## Elemental crystals compared by estimated Vickers hardness and minimum direct gap

This table gives calculated estimated Vickers hardness and minimum direct gap of 8 elemental crystals. The calculations were done with r2SCAN in VASP.

| crystal | structure | estimated Vickers hardness (GPa) | minimum direct gap (eV) |
|---|---|---|---|
| Si | Cmcm | 8 | 0.78 |
| C | Ia-3 | 81 | 2.68 |
| C | diamond | 83 | 5.85 |
| Si | diamond | 10 | 2.76 |
| Ge | P4_2/mnm | 6 | 1.20 |
| C | R-3 | 75 | 4.98 |
| C | P4_32_12 | 77 | 5.88 |
| Ge | P4_32_12 | 8 | 0.73 |

A larger minimum direct gap tends to come with a higher estimated Vickers hardness. C (R-3) and C (Ia-3) go against this. C (R-3) has the larger minimum direct gap (4.98 eV against 2.68 eV), yet its estimated Vickers hardness, 75 GPa, is lower than that of C (Ia-3), 81 GPa. At 83 GPa, the estimated Vickers hardness of C (diamond) is the highest in the table. At 6 GPa, that of Ge (P4_2/mnm) is the lowest. A mean estimated Vickers hardness of 79 GPa holds for the 4 crystals that contain carbon. The rest average 8 GPa.